Density of states near the Fermi level and work function for a set of films that contain nickel

Each row of the table below is one of 15 films that contain nickel. The columns give the density of states near the Fermi level and work function, which we calculated with revPBE in SIESTA. The structures used here came from an earlier relaxation with PBEsol.

| crystal | crystal structure | film | DOS within 0.2 eV of the Fermi level (states/eV per atom) | work function (eV) |
|---|---|---|---|---|
| NiSi2(110) | fluorite | 11.4 Å | 0.25 | 4.431 |
| CoNiSi4(101) | P4/mmm | 12.3 Å | 0.26 | 4.778 |
| Ni2CuSi3(111) | – | 12 Å, Cu at the surface | 0.32 | 3.694 |
| CoNiSiGe(010) | Pmc2_1 | 11.6 Å | 0.37 | 3.882 |
| Al2CoNi(010) | Pmc2_1 | 9.8 Å | 0.53 | 3.938 |
| VNi2Si3(111) | – | 12 Å, V at the surface | 0.58 | 3.160 |
| Ni2SiGe(010) | Pmc2_1 | 5.6 Å | 0.65 | 4.002 |
| Ni2Si(100) | Pnma | 7.4 Å | 0.65 | 4.358 |
| NiSi(100) | Pnma | 5.1 Å | 0.74 | 4.634 |
| Fe4Ni(100) | C2/m | 11.5 Å | 0.94 | 3.631 |
| MnCoNiPd(110) | Pmm2 | 4.2 Å | 1.04 | 4.499 |
| Fe3Ni(111) | Cu3Au type | 6.1 Å | 1.07 | 4.635 |
| NiCu(100) | C2/m | 12.1 Å | 1.11 | 4.842 |
| TiNi4W(100) | C2/m | 3.9 Å | 1.42 | 4.338 |
| CrNi3(100) | I4/mmm | 5.2 Å | 1.47 | 4.180 |

We also compared the work function with the density of states near the Fermi level, but in this table the two showed no clear relation. We compared Ni2CuSi3(111) and Fe4Ni(100), which had nearly the same work function: 3.694 eV and 3.631 eV. Their density of states near the Fermi level came out clearly different, at 0.32 states/eV per atom and 0.94 states/eV per atom. The work function was largest for NiCu(100) at 4.842 eV and smallest for VNi2Si3(111) at 3.160 eV.